# Computed band gap and density for crystals of space group P2_1/c

The table lists the band gap and density of 12 crystals of space group P2_1/c, as calculated with r2SCAN in the unnamed code.

\begin{tabular}{lrr}
\hline
crystal & band gap (eV) & density (g/cm³) \\
\hline
PdPtTe4 & 0.0 & 9.1 \\
RhP2 & 0.5 & 6.0 \\
MgAlPO5 & 5.9 & 2.7 \\
NaSb & 0.7 & 4.0 \\
AuO & 0.3 & 12.0 \\
I2O5 & 3.2 & 5.0 \\
RhAs2 & 0.4 & 8.0 \\
NbSbO4 & 2.6 & 5.5 \\
Ca4GeN4 & 1.8 & 3.5 \\
LiAgF4 & 2.0 & 4.1 \\
LiNbO3 & 3.8 & 4.1 \\
Ag2SO3 & 2.5 & 5.6 \\
\hline
\end{tabular}

In general, the band gap is smaller where the density is higher. One exception is given by I2O5 and Ca4GeN4, with values of density of 5.0 g/cm³ and 3.5 g/cm³ and values of band gap of 3.2 eV and 1.8 eV. Here the crystal with the higher density, I2O5, has the larger band gap. Of the listed crystals, MgAlPO5 has the largest band gap, at 5.9 eV, and PdPtTe4 the smallest, at 0.0 eV.